For 6 crystals of space group P6_222, the density, band gap, density of states near the Fermi level and mean nearest-neighbour distance were calculated with r2SCAN, using VASP. The results are given in the following table.

\begin{tabular}{lrrrr}
\hline
crystal & density (g/cm³) & band gap (eV) & DOS within 0.2 eV of the Fermi level (states/eV per atom) & mean nearest-neighbour distance (Å) \\
\hline
WC2 & 12.914 & 0.0 & 0.3 & 2.156 \\
TaSi2 & 9.094 & 0.0 & 0.3 & 2.567 \\
HfSn2 & 10.348 & 0.0 & 0.4 & 2.995 \\
NbGe2 & 8.172 & 0.0 & 0.4 & 2.668 \\
WAs2 & 11.382 & 0.0 & 0.5 & 2.705 \\
TaGe2 & 11.257 & 0.0 & 0.3 & 2.660 \\
\hline
\end{tabular}

On the whole, the mean nearest-neighbour distance increased with the density of states near the Fermi level, so that crystals with a higher density of states near the Fermi level mostly had a larger mean nearest-neighbour distance. A comparison of WAs2 and HfSn2 gave a contrary result: WAs2 had a higher density of states near the Fermi level (0.5 states/eV per atom, against 0.4 states/eV per atom for HfSn2), but its mean nearest-neighbour distance was smaller (2.705 Å, against 2.995 Å). Of the crystals in the table, HfSn2 had the largest mean nearest-neighbour distance, at 2.995 Å, and WC2 the smallest, at 2.156 Å.